I calculated the lattice parameter a, formation energy and density of 6 crystals of space group P4mm with PBE+D3(BJ). The program used was CP2K. The results are collected in the table.

| crystal | a (Å) | formation energy (eV/atom) | density (g/cm³) |
|---|---|---|---|
| CaIn2Si2 | 4.38 | 0.11 | 3.956 |
| InAuO2 | 3.98 | −0.27 | 10.085 |
| GaAuO2 | 3.78 | −0.36 | 9.379 |
| TlSbO2 | 3.85 | −0.94 | 7.799 |
| Cs2LiAgCl4 | 4.98 | −1.71 | 3.579 |
| Ca2TeSe | 4.32 | −1.91 | 4.184 |

Cs2LiAgCl4 has a lattice parameter a of 4.98 Å. This is the largest lattice parameter a in the table. GaAuO2 has the smallest lattice parameter a, at 3.78 Å. The density and the lattice parameter a seem to move in opposite directions. There may be exceptions to this. One exception can be seen when InAuO2 is compared with GaAuO2. InAuO2 has the higher density, 10.085 g/cm³ against 9.379 g/cm³. But its lattice parameter a is larger, 3.98 Å against 3.78 Å.